# Calculated change in volume per atom, substitution energy and density of states near the Fermi level of carbon-doped crystals

The table below lists the change in volume per atom, substitution energy and density of states near the Fermi level of 8 carbon-doped crystals, all calculated with r2SCAN in VASP 6.6.1.

```
crystal  crystal structure                     defect  change in volume (%)  substitution energy (eV)  DOS within 0.4 eV of the Fermi level (states/eV per atom)
Zr4O                 Pm-3m  C-doped, cell of 35 atoms                  0.69                     3.994                                                      0.755
HfB2                P6/mmm  C-doped, cell of 24 atoms                 −0.91                     2.221                                                      0.132
Zr2N              P4_2/mnm  C-doped, cell of 24 atoms                  0.76                     1.974                                                      0.481
ZrTiN               Pmn2_1  C-doped, cell of 24 atoms                  0.73                     1.922                                                      0.506
HfTi3N4               R-3m  C-doped, cell of 32 atoms                  0.45                     1.539                                                      0.376
TaN              NiAs type  C-doped, cell of 36 atoms                  0.18                     1.122                                                      0.187
Nb3B2               P4/mbm  C-doped, cell of 30 atoms                 −0.56                     0.925                                                      0.281
SrN2                I4/mmm  C-doped, cell of 24 atoms                  1.39                    −0.046                                                      0.491
```

Crystals with a higher density of states near the Fermi level tend, on the whole, to have a larger change in volume per atom as well. Compare C-doped Zr4O with C-doped Zr2N: C-doped Zr4O has the higher density of states near the Fermi level, 0.755 states/eV per atom as against 0.481 states/eV per atom, and yet its change in volume per atom (0.69 %) is smaller than that of C-doped Zr2N (0.76 %). The largest change in volume per atom in the table belongs to C-doped SrN2, at 1.39 %, and the smallest to C-doped HfB2, at −0.91 %.

Defect energies here refer to neutral defects, with atoms exchanged with the pure elements.